The following table summarises calculated longitudinal speed of sound and density for 15 crystals that contain calcium, obtained with r2SCAN in VASP 6.6.1. Calculations of this kind do not show whether all of these crystals can actually be made, and some of them exist only on paper.

```
crystal	structure	longitudinal speed of sound (km/s)	density (g/cm³)
CaPb3	Cu3Au type	2.68	9.2
CaGe2PbO6	Fm-3m	7.07	7.4
CaSn3	Cu3Au type	3.63	6.2
CaMg2Bi2	P-3m1	3.59	5.6
BaCaZr2O6	P4/mmm	7.30	5.3
CaGeO3	cubic perovskite	8.73	5.1
Ca6SnPbO2	Fm-3m	5.38	4.4
CaGe2	P6_3mc	4.97	4.4
Ca2CuO3	Immm	7.20	4.2
Ca5Se4S	Immm	5.39	3.6
CaMgGe	half-Heusler	5.40	2.9
Ca4SeS3	Pm-3m	6.24	2.9
CaS	rock salt	6.80	2.6
K5Ca2P3	I4/mmm	4.87	2.0
Ca2Si	antifluorite	6.20	2.0
```

Neither a rising nor a falling tendency of the longitudinal speed of sound with the density can be made out in these data.